**Band gaps in crystals of space group P-3m1**

For 8 crystals of space group P-3m1, band gaps were calculated with PBE+SOC, using GPAW. The results are collected below. The calculations start from structures that had already been relaxed with PBEsol. The mean atomic mass is not a calculated result. It follows from the chemical formula.

```
crystal   band gap (eV)  mean atomic mass (u)
Sc2O3              3.50                  27.6
Sc2InN3            1.05                  41.1
Y2O3               4.24                  45.2
La2O3              3.84                  65.2
LaAl2Ge2           0.00                  67.6
TaNbN2             0.00                  75.5
BaCd2As2           0.22                 102.4
TiTa               0.00                 114.4
```

With one element moving down its group, the band gap does not change steadily in one direction (Sc2O3 3.50 eV, Y2O3 4.24 eV, La2O3 3.84 eV). A higher mean atomic mass tends to come with a smaller band gap. Y2O3 and Sc2O3 go against this. Y2O3 has the higher mean atomic mass (45.2 u against 27.6 u), yet its band gap, 4.24 eV, is larger than that of Sc2O3, 3.50 eV. The tendency likewise fails for La2O3 and Sc2InN3. With 65.2 u against 41.1 u, La2O3 has the higher mean atomic mass, while its band gap (3.84 eV) is larger than that of Sc2InN3 (1.05 eV).